Table 1 lists the density and mean nearest-neighbour distance of 11 crystals of space group P1. I calculated all values with SevenNet-0 in SevenNet.

```
crystal	density (g/cm³)	mean nearest-neighbour distance (Å)
AlIn3Bi2P2	5.7	2.61
CdHg5Se6	7.6	2.55
Si3Ge2Sn3	4.9	2.52
Be2SiGeAs2P2	3.7	2.23
Ga3In5O12	7.0	2.04
Li3AlGa2SO5	4.1	1.99
Mg4Si2GeSnN8	4.0	1.88
Si2GeSn3O12	3.9	1.75
Li2Al2Si3GeO12	3.4	1.71
Si3GeN4O2	3.2	1.69
Li2SeC2SN2	1.6	1.51
```

Crystals with a higher density tend to have a larger mean nearest-neighbour distance as well, although the trend is not strict. The trend breaks down for Ga3In5O12 relative to Si3Ge2Sn3. Its density is higher, at 7.0 g/cm³ against 4.9 g/cm³, but its mean nearest-neighbour distance is smaller, at 2.04 Å against 2.52 Å. A further exception is found for Li3AlGa2SO5 and Be2SiGeAs2P2: Li3AlGa2SO5 has the higher density (4.1 g/cm³ against 3.7 g/cm³), yet its mean nearest-neighbour distance of 1.99 Å is smaller than the 2.23 Å of Be2SiGeAs2P2.